Computed work function and density of states near the Fermi level for films with (100) faces

Here are 15 films with (100) faces, each with its work function and density of states near the Fermi level as calculated with rSCAN in GPAW 26.7.0. The structures come from an earlier relaxation with PBEsol.

```
crystal          crystal structure                     film  work function (eV)  DOS within 0.2 eV of the Fermi level (states/eV per atom)
Zr5Ti3Nb2(100)                   –   8 Å, Nb at the surface               3.533                                                       1.19
TiTaCo2Si2(100)             Pmn2_1                    7.3 Å               4.692                                                       0.99
CeIr2P2(100)                P4/nmm                    8.2 Å               4.126                                                       0.86
Ti2Ge2BiSb(100)                  –   7 Å, Bi at the surface               4.204                                                       0.70
Co3BP2(100)                      –    8 Å, B at the surface               5.201                                                       0.56
CoP(100)                         –    8 Å, P at the surface               5.300                                                       0.56
NbAl3(100)                       –   8 Å, Al at the surface               4.463                                                       0.56
PtGe2(100)                    Pnnm                    5.8 Å               4.681                                                       0.54
WMoN(100)                    I-4m2                    8.5 Å               4.077                                                       0.50
W3BiP2(100)                      –   8 Å, Bi at the surface               4.540                                                       0.48
HfTiSi2(100)                Pmn2_1                    5.5 Å               4.043                                                       0.45
In4Au(100)                    C2/m                   12.1 Å               4.212                                                       0.40
GaSb(100)                        –  14 Å, Sb at the surface               4.427                                                       0.40
AgAuPdSn(100)               Pmn2_1                    9.4 Å               4.753                                                       0.39
In5Bi3Sb2(100)                   –  12 Å, Sb at the surface               4.364                                                       0.39
```

The range of work function runs from 3.533 eV for Zr5Ti3Nb2(100) up to 5.300 eV for CoP(100). Knowing the work function of a crystal in this table says little about its density of states near the Fermi level. The mean work function is 5.064 eV among the 3 crystals that contain cobalt and 4.285 eV among the others. Compare TiTaCo2Si2(100) and AgAuPdSn(100). Their work function is nearly equal, 4.692 eV and 4.753 eV, while their density of states near the Fermi level clearly differs, 0.99 states/eV per atom and 0.39 states/eV per atom.